# Crystals of space group Pm-3m: bulk modulus and elastic constant C44

The table below lists the bulk modulus and elastic constant C44 of 11 crystals of space group Pm-3m, all calculated with MACE-MPA-0 in MACE.

```
crystal	bulk modulus (GPa)	C44 (GPa)
Hf3TaC4	309	210.61
Zr3TaC4	307	198.91
Ti3TaC4	300	195.44
Nb15Ga	170	7.28
Fe3PdN	143	73.60
Y3AlO	74	55.46
La3InO	69	36.07
SnPb3O	64	13.29
La3InN	63	33.57
Sr3PbO	45	38.53
Sr3ZnO	31	28.07
```

The bulk modulus runs from 31 GPa for Sr3ZnO up to 309 GPa for Hf3TaC4. As a rule, though with exceptions, the elastic constant C44 is higher where the bulk modulus is higher. This does not hold for Nb15Ga and Sr3PbO, though: the bulk modulus of Nb15Ga is higher (170 GPa compared with 45 GPa), yet its elastic constant C44 is lower than that of Sr3PbO (7.28 GPa compared with 38.53 GPa). Ti3TaC4 300 GPa, Zr3TaC4 307 GPa, Hf3TaC4 309 GPa: a step down the group each time, and each time a rise in the bulk modulus. Splitting the table: 3 crystals contain carbon, and their mean bulk modulus is 305 GPa, against 82 GPa for the remaining ones.